The following table holds the band gap, mean nearest-neighbour distance, formation energy and effective electron mass of 7 crystals of space group Pmm2. All values come from calculations with rev-vdW-DF2 in VASP 6.6.1.

| crystal | band gap (eV) | mean nearest-neighbour distance (Å) | formation energy (eV/atom) | electron mass (mₑ) |
|---|---|---|---|---|
| ZnGeCS | 0.344 | 2.077 | 0.0790 | 0.273 |
| B2AsN | 0.551 | 1.589 | 0.0629 | 0.475 |
| MgGeCS | 0.485 | 2.113 | -0.1278 | 0.376 |
| NbReW2Te8 | 0.590 | 2.731 | -0.1493 | 2.070 |
| In3B5N8 | 0.327 | 1.545 | -0.2088 | 0.252 |
| TaPb2SbO6 | 0.620 | 2.068 | -1.8442 | 0.502 |
| LaNbPb2O6 | 1.812 | 2.092 | -2.3779 | 0.407 |

The table shows a tendency for the band gap to increase with the effective electron mass. A comparison of NbReW2Te8 and LaNbPb2O6 runs against this tendency. NbReW2Te8 has the larger effective electron mass of the two (2.070 mₑ against 0.407 mₑ), while its band gap (0.590 eV) is smaller than that of LaNbPb2O6 (1.812 eV). The band gap is largest for LaNbPb2O6, at 1.812 eV, and smallest for In3B5N8, at 0.327 eV.